# Calculated elastic constant C44, Debye temperature, Young's modulus and minimum optical phonon frequency of crystals of space group R3

The table lists the elastic constant C44, Debye temperature, Young's modulus and minimum optical phonon frequency of 16 crystals of space group R3, calculated with PBEsol in VASP.

```
crystal	C44 (GPa)	elastic Debye temperature (K)	Young's modulus (GPa)	min. optical phonon at Γ (cm⁻¹)
KHgAs3O6	7.7	170	22	51
AlGa4InP6	37.9	408	117	68
AlGa3S6	27.5	389	98	82
HfZn2SnO6	76.5	476	207	82
ScAl2InS6	39.4	417	104	95
MgZnSn2O6	50.7	479	170	126
Al2Ga3InN6	85.8	621	252	127
MgZnGe2O6	56.6	593	212	133
MgZnSi2O6	66.1	763	263	154
Mg2HfTiO6	75.4	571	212	168
Li2TaSbO6	124.1	601	253	169
TaNbMoP3	201.4	528	330	169
Al3InO6	105.1	748	296	176
Co4Si3Ge	114.7	590	297	184
SiBPN4	36.7	861	231	192
ScAl3O6	117.1	866	304	241
```

At 241 cm⁻¹, the minimum optical phonon frequency of ScAl3O6 is the highest in the set. That of KHgAs3O6, 51 cm⁻¹, is the lowest. The minimum optical phonon frequency and the Young's modulus generally rise together across the table. SiBPN4 and TaNbMoP3 run against this tendency: SiBPN4 has the higher minimum optical phonon frequency (192 cm⁻¹ against 169 cm⁻¹), yet its Young's modulus is lower (231 GPa against 330 GPa). Mg2HfTiO6 and Al2Ga3InN6 form a further exception: Mg2HfTiO6 has the higher minimum optical phonon frequency (168 cm⁻¹ against 127 cm⁻¹), yet its Young's modulus is lower than that of Al2Ga3InN6 (212 GPa against 252 GPa). The 3 crystals that contain gallium have a mean minimum optical phonon frequency of 92 cm⁻¹, the others one of 149 cm⁻¹. In the series MgZnSi2O6 154 cm⁻¹, MgZnGe2O6 133 cm⁻¹, MgZnSn2O6 126 cm⁻¹, one element is replaced by the next one down its group, and the minimum optical phonon frequency falls at each step.

Whether every crystal listed here can be synthesized is not shown by calculations of this kind. Some are known only as hypothetical structures.